Films with (11-20) faces: calculated minimum direct gap and ionisation energy

The table below lists the minimum direct gap and ionisation energy of 17 films with (11-20) faces, all calculated with LDA in CP2K. The crystal structures used here had been relaxed beforehand with another method, PBE.

```
crystal             crystal structure              film  minimum direct gap (eV)  ionisation energy (eV)
Y2O3(11-20)                     P-3m1            11.0 Å                      2.9                    4.69
ScAlN2(11-20)                    P3m1             6.7 Å                      2.3                    4.65
GaAlN2(11-20)                    P3m1             9.5 Å                      2.2                    6.11
AlN(11-20)                   P6_3/mmc             6.6 Å                      2.1                    5.13
MgZnO2(11-20)                    P3m1             6.6 Å                      2.1                    6.13
AlGa2P3(11-20)                   P3m1             3.9 Å                      2.0                    5.92
ZnCd2Hg2Te5(11-20)                R3m             4.6 Å                      1.8                    5.49
ZnCdSe2(11-20)                    R3m             8.4 Å                      1.4                    5.84
SiSn(11-20)                      P3m1   6.4 Å, H-capped                      1.4                    4.81
Cu3Ag2BrCl4(11-20)                R3m             5.9 Å                      1.4                    5.81
Al2AsP(11-20)                     R3m             9.9 Å                      1.1                    5.57
GaInAs2(11-20)                   P3m1             8.4 Å                      1.0                    5.21
Al2Ga2InSb5(11-20)                R3m             8.9 Å                      1.0                    4.86
Al2CS(11-20)                      R3m            10.4 Å                      0.9                    4.79
CdGeN2(11-20)                     R3m             5.0 Å                      0.6                    5.54
Ge(11-20)                         R-3  12.5 Å, H-capped                      0.5                    4.04
Al5AsP4(11-20)                    R3m             5.9 Å                      0.3                    5.59
```

Of all the crystals in the table, MgZnO2(11-20) has the highest ionisation energy, 6.13 eV, and Ge(11-20) the lowest, 4.04 eV. If we compare the ionisation energy with the minimum direct gap, no clear pattern emerges from these crystals. Compare AlN(11-20) and GaInAs2(11-20). Their ionisation energy is almost equal (5.13 eV and 5.21 eV), while the minimum direct gap is 2.1 eV for the first and 1.0 eV for the second.